## Computed elastic constant C44, Young's modulus and elastic constant C12 for a set of crystals of three elements

Table 1 gives calculated values of elastic constant C44, Young's modulus and elastic constant C12 for 11 crystals of three elements. The calculations used MACE-MPA-0 and were run in MACE 0.3.16.

```
crystal   structure  C44 (GPa)  Young's modulus (GPa)  C12 (GPa)
CdHg2S3        P3m1       12.6                   40.4      39.33
Cu3AsSe4      P-43m       14.8                   35.0      46.24
SrZrO2          R3m       31.8                   85.5      97.95
Al3CuAg         R3m       32.3                   78.0      70.31
BeSO4           I-4       33.0                   71.0     -19.08
ZrRuN2       P4/mmm       44.2                  195.9     240.32
MgGeN2          R3m       46.6                  163.9      75.81
Si14GeC       P-42m       60.1                  108.8      57.11
InNiCu2       F-43m       73.6                   71.1     124.18
VFe3N         Pm-3m       88.2                  247.4     130.35
Nb4Al3C6   P6_3/mmc      143.8                  329.8     202.82
```

Of the crystals listed, Nb4Al3C6 has the highest Young's modulus, at 329.8 GPa. The lowest Young's modulus belongs to Cu3AsSe4, at 35.0 GPa. The data show a tendency for the Young's modulus and the elastic constant C12 to move together. A crystal with a higher Young's modulus mostly has a higher elastic constant C12. The trend does not hold for Si14GeC relative to InNiCu2. The Young's modulus is higher for Si14GeC (108.8 GPa) than for InNiCu2 (71.1 GPa). The elastic constant C12 of Si14GeC (57.11 GPa) is nonetheless lower than that of InNiCu2 (124.18 GPa). A mean Young's modulus of 202.4 GPa is found for the 3 crystals that contain nitrogen. The other crystals give a mean of 102.5 GPa. BeSO4 and InNiCu2 have nearly the same Young's modulus, 71.0 GPa and 71.1 GPa. Their elastic constants C12 differ clearly, at -19.08 GPa and 124.18 GPa.